The table below lists 7 point defects in crystals that contain oxygen with their distance to the site's neighbours, maximum gap near the Fermi level and maximum atomic spin moment. All of these values come from r2SCAN calculations run in the unnamed code.

```json
[
  {"crystal": "In2O3", "crystal structure": "R-3c", "defect": "25% Li", "mean distance to neighbours (Å)": 2.2058, "max. gap near the Fermi level (eV)": 2.437, "max. spin moment of an atom (μB)": 0.409},
  {"crystal": "MnHO2", "crystal structure": "P2_1/c", "defect": "N-doped, cell of 32 atoms", "mean distance to neighbours (Å)": 1.0335, "max. gap near the Fermi level (eV)": 0.633, "max. spin moment of an atom (μB)": 3.238},
  {"crystal": "Mg2SiO4", "crystal structure": "P-3m1", "defect": "12.5% Na", "mean distance to neighbours (Å)": 2.2277, "max. gap near the Fermi level (eV)": 5.355, "max. spin moment of an atom (μB)": 0.133},
  {"crystal": "SiO2", "crystal structure": "Ibam", "defect": "H-doped, cell of 54 atoms", "mean distance to neighbours (Å)": 1.7924, "max. gap near the Fermi level (eV)": 3.488, "max. spin moment of an atom (μB)": 0.135},
  {"crystal": "CaV2O5", "crystal structure": "Pmmn", "defect": "Cr-doped, cell of 32 atoms", "mean distance to neighbours (Å)": 1.6858, "max. gap near the Fermi level (eV)": 0.537, "max. spin moment of an atom (μB)": 1.684},
  {"crystal": "SrBiClO2", "crystal structure": "Cmcm", "defect": "16.7% Se", "mean distance to neighbours (Å)": 3.5958, "max. gap near the Fermi level (eV)": 3.200, "max. spin moment of an atom (μB)": 0.519},
  {"crystal": "Al2O3", "crystal structure": "C2/m", "defect": "Zn-doped, cell of 40 atoms", "mean distance to neighbours (Å)": 1.8987, "max. gap near the Fermi level (eV)": 5.166, "max. spin moment of an atom (μB)": 0.184}
]
```

The maximum atomic spin moment spans from 0.133 μB for Mg2SiO4 with 12.5% Na up to 3.238 μB for N-doped MnHO2. In general, a larger maximum atomic spin moment comes with a smaller maximum gap near the Fermi level in this table, with some exceptions. N-doped MnHO2 and Cr-doped CaV2O5 go against the trend. N-doped MnHO2 has the larger maximum atomic spin moment of the two (3.238 μB versus 1.684 μB), but its maximum gap near the Fermi level of 0.633 eV is larger than the 0.537 eV we get for Cr-doped CaV2O5.